Maximum atomic spin moments of crystals that contain tungsten

Below you find the maximum atomic spin moments of 16 crystals that contain tungsten. None of these values were measured. They were calculated with r2SCAN in VASP 6.6.1. The crystal structures were relaxed before these calculations. This was done with another method, PBE+U. The average atomic mass is given for reference. It follows from the formula of each crystal.

| crystal | structure | max. spin moment of an atom (μB) | mean atomic mass (u) |
|---|---|---|---|
| Mn2W2O7 | C2/m | 4.5 | 54 |
| Sr4MnWO8 | Cmmm | 4.4 | 51 |
| Fe4W2O9 | P-3c1 | 3.9 | 49 |
| Sr5Fe2WO10 | I4/mmm | 3.9 | 50 |
| Ca4FeWO8 | Cmmm | 3.8 | 38 |
| FeNiW2O8 | C2/m | 3.7 | 51 |
| CsCrW2O7 | P2_1 | 3.7 | 60 |
| Ba2CrWO6 | I4/mmm | 3.6 | 61 |
| Sr4Cr6WO16 | C2 | 2.8 | 41 |
| Ba4Cr6WO16 | Fmm2 | 2.7 | 48 |
| Zn2CoWO6 | R3 | 2.7 | 47 |
| Sr2NiWO6 | I4/m | 1.7 | 51 |
| Ni4W3MoO16 | C2 | 1.7 | 47 |
| Rb2VW3O12 | Cm | 0.9 | 54 |
| CsVW2O9 | Cccm | 0.0 | 54 |
| V2WO8 | Cm | 0.0 | 38 |

Some crystals contain vanadium. There are 3 of them. On average, their maximum atomic spin moment is 0.3 μB. For the others, the average is 3.3 μB. Next, compare the mean atomic mass with the maximum atomic spin moment. In this table, the two show no clear relation.